# Crystals that contain tellurium: computed mean nearest-neighbour distance and bulk modulus

The table below lists the mean nearest-neighbour distance and bulk modulus of 13 crystals that contain tellurium, calculated with PET-OMat-S+D3(BJ) in UPET. The column with the mean atomic mass is derived from the formula, not from the calculated results.

```json
[
  {"crystal": "Mo4Te3SeS4 (Pm)", "mean nearest-neighbour distance (Å)": 2.485, "mean atomic mass (u)": 81.15, "bulk modulus (GPa)": 51},
  {"crystal": "Zn2CdHgTe2Se2 (Pmm2)", "mean nearest-neighbour distance (Å)": 2.578, "mean atomic mass (u)": 107.11, "bulk modulus (GPa)": 48},
  {"crystal": "W2TeSe3 (P-6m2)", "mean nearest-neighbour distance (Å)": 2.585, "mean atomic mass (u)": 122.03, "bulk modulus (GPa)": 55},
  {"crystal": "Cd4TeSe2S (P-42m)", "mean nearest-neighbour distance (Å)": 2.621, "mean atomic mass (u)": 95.91, "bulk modulus (GPa)": 48},
  {"crystal": "MnZnTe2 (Cm)", "mean nearest-neighbour distance (Å)": 2.655, "mean atomic mass (u)": 93.88, "bulk modulus (GPa)": 44},
  {"crystal": "MnCdTe2 (Cm)", "mean nearest-neighbour distance (Å)": 2.727, "mean atomic mass (u)": 105.64, "bulk modulus (GPa)": 42},
  {"crystal": "ZnPbTe2 (P6_3mc)", "mean nearest-neighbour distance (Å)": 2.757, "mean atomic mass (u)": 131.94, "bulk modulus (GPa)": 24},
  {"crystal": "Bi4Sb2Te3Se4S2 (P-1)", "mean nearest-neighbour distance (Å)": 2.817, "mean atomic mass (u)": 122.82, "bulk modulus (GPa)": 35},
  {"crystal": "InTe (P6_3/mmc)", "mean nearest-neighbour distance (Å)": 2.822, "mean atomic mass (u)": 121.21, "bulk modulus (GPa)": 25},
  {"crystal": "InTe (P-6m2)", "mean nearest-neighbour distance (Å)": 2.824, "mean atomic mass (u)": 121.21, "bulk modulus (GPa)": 25},
  {"crystal": "Bi6Te3Se2S4 (Cm)", "mean nearest-neighbour distance (Å)": 2.860, "mean atomic mass (u)": 128.19, "bulk modulus (GPa)": 27},
  {"crystal": "Bi3SbTe5S (Cm)", "mean nearest-neighbour distance (Å)": 2.971, "mean atomic mass (u)": 141.88, "bulk modulus (GPa)": 36},
  {"crystal": "BiSb5Te6Se3 (Cm)", "mean nearest-neighbour distance (Å)": 2.983, "mean atomic mass (u)": 121.35, "bulk modulus (GPa)": 27}
]
```

The lowest bulk modulus is obtained for ZnPbTe2 (24 GPa) and the highest bulk modulus for W2TeSe3 (55 GPa). Mean nearest-neighbour distance and bulk modulus run roughly against each other: the crystals with a larger mean nearest-neighbour distance mostly have a lower bulk modulus. An exception is found for Bi3SbTe5S and ZnPbTe2: Bi3SbTe5S has the larger mean nearest-neighbour distance of the two (2.971 Å against 2.757 Å), yet its bulk modulus is higher (36 GPa against 24 GPa).